**Crystals of space group P4/mmm: Fermi velocity and formation energy**

The table lists the Fermi velocity and formation energy of 14 crystals of space group P4/mmm, calculated with SCAN in VASP 6.6.1. The mean atomic mass in the table is not a result of the calculations. It follows directly from the chemical formula.

```
crystal  mean Fermi velocity (×10⁵ m/s)  mean atomic mass (u)  formation energy (eV/atom)
Pt2WMo                            4.766                 167.5                      -0.355
TaCuIr2                           5.266                 157.2                      -0.483
NaBi                             11.352                 116.0                      -0.375
TaNbCN                            8.526                  75.0                      -0.762
ZrHfN2                           10.663                  74.4                      -1.977
HfNbCN                            8.197                  74.4                      -1.289
NaSb                             11.970                  72.4                      -0.386
Li2InSb                          11.051                  62.6                      -0.418
NaAs                             12.370                  49.0                      -0.335
Li3La                             1.814                  39.9                       0.265
TiAl                              4.147                  37.4                      -0.448
SiH2Se                            6.740                  27.3                       0.242
NaP                              11.381                  27.0                      -0.144
SiH2S                             4.227                  15.5                       0.153
```

NaAs shows the highest Fermi velocity, 12.370 ×10⁵ m/s. At the other end, Li3La has the lowest Fermi velocity, 1.814 ×10⁵ m/s. We find no clear link between the Fermi velocity and the formation energy in this set. The mean Fermi velocity is 11.768 ×10⁵ m/s among the 4 crystals that contain sodium and 6.540 ×10⁵ m/s among the others.